### Results for films that contain niobium: density of states near the Fermi level and work function

The table below lists the density of states near the Fermi level and work function of 8 films that contain niobium, calculated with WC in SIESTA. Structural relaxation was carried out separately, using PBEsol, before the properties were calculated.

```
crystal	crystal structure	film	DOS within 0.2 eV of the Fermi level (states/eV per atom)	work function (eV)
Nb5Se2S2(001)	C2/m	20.8 Å	0.6	3.407
TiNbCu4(110)	Amm2	3.8 Å	0.9	3.461
TiNbSi2(010)	Cmmm	6.7 Å	0.8	3.627
TaNbC2(11-20)	R-3m	7.9 Å	0.5	3.793
TaNbVWO8(100)	Imm2	10.0 Å	0.4	3.909
TiNbAl2Ru4(10-10)	R-3m	5.0 Å	0.8	4.006
NbSb2(010)	C2/m	5.4 Å	0.7	4.301
Nb2AsP(010)	Imm2	6.8 Å	0.6	4.464
```

Nb2AsP(010) tops the table for work function with 4.464 eV, while Nb5Se2S2(001) comes last with 3.407 eV. In this table, the work function and the density of states near the Fermi level show no clear relationship.